## Table of volume per atom, effective electron mass and minimum direct gap for crystals of space group Imm2

All values in the table were calculated with PBE using Quantum ESPRESSO 7.5. They cover the volume per atom, effective electron mass and minimum direct gap of 14 crystals of space group Imm2. Volumes from PBE tend to be slightly too large, which makes densities slightly too low.

| crystal | volume per atom (Å³) | electron mass (mₑ) | minimum direct gap (eV) |
|---|---|---|---|
| LuScTa2O8 | 12.41 | 1.00 | 3.5 |
| ScTa2AlO8 | 11.29 | 0.91 | 2.8 |
| Zn2CdTeS2 | 24.93 | 0.10 | 0.6 |
| Zn3Cd4Te7 | 33.31 | 0.06 | 0.7 |
| BaSrTi2O6 | 12.89 | 0.77 | 2.2 |
| ZnCd4Te5 | 34.92 | 0.06 | 0.6 |
| YScInN3 | 13.13 | 0.40 | 1.5 |
| Zn3TeSeS | 24.22 | 0.10 | 1.0 |
| ScAlGaN3 | 9.98 | 0.51 | 2.1 |
| AlGa2P2N | 17.16 | 0.10 | 0.4 |
| Ga2InAsP2 | 23.50 | 0.04 | 0.5 |
| Al5SbAs3P | 24.19 | 0.20 | 1.1 |
| Si3Ge3N8 | 9.32 | 0.38 | 2.1 |
| Zn5Te2SeS2 | 24.31 | 0.10 | 1.0 |

ZnCd4Te5 marks the upper end of the volume per atom range with 34.92 Å³, and Si3Ge3N8 the lower end with 9.32 Å³. A larger volume per atom mostly goes with a smaller effective electron mass.

The trend does not hold for Zn2CdTeS2 compared with Ga2InAsP2. With a volume per atom of 24.93 Å³ against 23.50 Å³, Zn2CdTeS2 still has the larger effective electron mass, 0.10 mₑ against 0.04 mₑ. The 3 crystals that contain cadmium have a mean volume per atom of 31.05 Å³. For the others, the mean is 16.58 Å³.